# Density and lattice parameter a, computed for crystals of space group P3m1 that contain hydrogen

For 7 crystals of space group P3m1 that contain hydrogen, this entry gives density and lattice parameter a as obtained from PBE+D3 calculations in CP2K 2026.2. Mean atomic masses in the table come directly from the formulas, not from the calculations. Whether each of these crystals can actually be made is not shown by such calculations. Some of them exist only on paper.

```
crystal	density (g/cm³)	mean atomic mass (u)	a (Å)
BaGaGeH	5.38	70	4.37
CaGaSnH	4.69	57	4.38
BaAlSiH	3.85	48	4.31
CaGaGeH	4.34	46	4.14
SrAlSiH	3.18	36	4.21
CaGaSiH	3.42	35	4.08
CaAlSiH	2.34	24	4.12
```

- Of the crystals listed, CaGaSnH has the largest lattice parameter a, 4.38 Å, and CaGaSiH the smallest, 4.08 Å.
- In most cases, a crystal whose lattice parameter a is larger also has a higher mean atomic mass.
- Compared with BaGaGeH, CaGaSnH has a larger lattice parameter a, 4.38 Å against 4.37 Å. Even so, its mean atomic mass of 57 u is lower than that of BaGaGeH, 70 u.
- Among the 4 crystals that contain calcium, the lattice parameter a averages 4.18 Å. The remaining crystals average 4.30 Å.